The table lists the effective hole mass and effective electron mass of 9 crystals that contain oxygen, calculated with PBEsol+D3 in SIESTA. Before these calculations, each structure was relaxed with PBE. Unlike the other columns, the mean atomic mass follows directly from the formula.

```
crystal,structure,hole mass (mₑ),electron mass (mₑ),mean atomic mass (u)
MgZn3Cd2O6,C222,0.36,0.12,45
Mg2Zn2CdO5,R3m,0.80,0.22,37
Mg2ZnCdO4,P3m1,0.92,0.23,36
Mg3CdO4,P3m1,1.13,0.30,31
Mg4Zn3O7,R3m,1.24,0.30,29
Si3Ge2O10,C2,2.20,0.92,26
BaCO3,Pnma,2.29,0.55,39
SrCO3,Pnma,2.46,0.59,30
Zn4SiGeO8,I-4,3.27,0.28,35
```

The largest effective hole mass belongs to Zn4SiGeO8, the smallest to MgZn3Cd2O6. Effective hole mass and effective electron mass mostly rise together here. One exception: Zn4SiGeO8 has a larger effective hole mass than Si3Ge2O10 (3.27 mₑ against 2.20 mₑ), while its effective electron mass is smaller (0.28 mₑ against 0.92 mₑ).